Results for crystals that contain oxygen: band gap and mean nearest-neighbour distance

In Quantum ESPRESSO, we ran PBEsol calculations on 14 crystals that contain oxygen. The table holds the resulting band gap and mean nearest-neighbour distance. The column with the mean atomic mass was not calculated in the simulations but taken from the formula of each crystal.

| crystal | band gap (eV) | mean nearest-neighbour distance (Å) | mean atomic mass (u) |
|---|---|---|---|
| LiO (P-6m2) | 1.67 | 1.79 | 11.47 |
| SiO2 (Fd-3m) | 5.49 | 1.61 | 20.03 |
| TiSiO4 (C2/m) | 2.60 | 1.81 | 23.32 |
| ZrSi2GeO8 (I-42m) | 3.36 | 1.77 | 29.00 |
| MgVSbO6 (Cm) | 1.90 | 1.84 | 32.56 |
| Mg2ZrSnO6 (I4/m) | 2.20 | 2.08 | 35.45 |
| ZrHfTiGeO8 (P2) | 3.12 | 1.93 | 43.18 |
| La2CrO6 (I-42m) | 2.32 | 1.98 | 47.31 |
| K2NbBiO6 (P4/mmm) | 0.00 | 2.18 | 47.61 |
| Sr2RuSnO6 (I4/m) | 0.00 | 2.11 | 49.10 |
| VGaPb2O6 (P4/mmm) | 0.00 | 2.04 | 63.11 |
| K5AuI2O2 (Pbam) | 2.07 | 2.65 | 67.83 |
| Au3SbO4 (P-43n) | 0.00 | 2.11 | 97.08 |
| Ba5Se4O (I4/mmm) | 1.38 | 3.04 | 101.85 |

Mg2ZrSnO6 and Sr2RuSnO6 have nearly the same mean nearest-neighbour distance (2.08 Å and 2.11 Å), but their band gap differs clearly: 2.20 eV against 0.00 eV. If you compare the mean nearest-neighbour distance and the band gap column, you will see that a larger mean nearest-neighbour distance mostly goes with a smaller band gap. One exception is K5AuI2O2, whose mean nearest-neighbour distance of 2.65 Å is larger than the 2.04 Å of VGaPb2O6, whilst its band gap, 2.07 eV, is larger than 0.00 eV.